## Calculated maximum atomic spin moments for crystals that contain vanadium

We ran SCAN calculations in VASP 6.6.1 on 17 crystals that contain vanadium, and what you see in the table are the resulting maximum atomic spin moments. Before these calculations, the crystal structures had already been relaxed with r2SCAN. Unlike the other values, the mean atomic mass doesn't come from a calculation. The formula fixes it.

| crystal | structure | max. spin moment of an atom (μB) | mean atomic mass (u) |
|---|---|---|---|
| TiTaV2O8 | Pm | 1.489 | 38.22 |
| VSe | Cmcm | 2.487 | 64.96 |
| NaVAgF6 | F-43m | 1.010 | 32.87 |
| V2CoNi2Si4 | P3m1 | 0.736 | 43.39 |
| NbVO4 | I-4m2 | 1.807 | 34.64 |
| VWO4 | Pnc2 | 2.087 | 49.80 |
| Zr2NbVO8 | Cmm2 | 1.800 | 37.86 |
| VTeO4 | P2_1/c | 1.031 | 40.42 |
| TaNb2VO8 | Cmm2 | 2.315 | 45.47 |
| V4GaTe8 | F-43m | 2.053 | 99.56 |
| TaVO4 | Pmn2_1 | 1.915 | 49.31 |
| ZrHf2VO8 | Cmmm | 0.984 | 52.26 |
| V4GaSe8 | F-43m | 1.421 | 69.64 |
| HfVMo2O8 | C222 | 1.605 | 45.78 |
| TiTaNbVO8 | Pm | 2.127 | 41.72 |
| HfVO4 | Pc | 1.009 | 48.90 |
| V4GaS8 | F-43m | 1.292 | 40.77 |

- The maximum atomic spin moment spans from 0.736 μB for V2CoNi2Si4 up to 2.487 μB for VSe.
- Mean atomic mass and maximum atomic spin moment don't seem to be connected in any clear way for these crystals.
- For TaNb2VO8 and HfVMo2O8 the mean atomic mass hardly differs (45.47 u and 45.78 u), while the maximum atomic spin moment clearly does (2.315 μB and 1.605 μB).
- If we go down the group in the series V4GaS8 1.292 μB, V4GaSe8 1.421 μB, V4GaTe8 2.053 μB, the maximum atomic spin moment keeps rising.
- Take the 4 crystals that contain niobium. Their mean maximum atomic spin moment is 2.012 μB. For the remaining crystals it's 1.471 μB.

It is worth keeping in mind that some of these crystals exist only on paper. The calculations say nothing about whether each one can actually be made.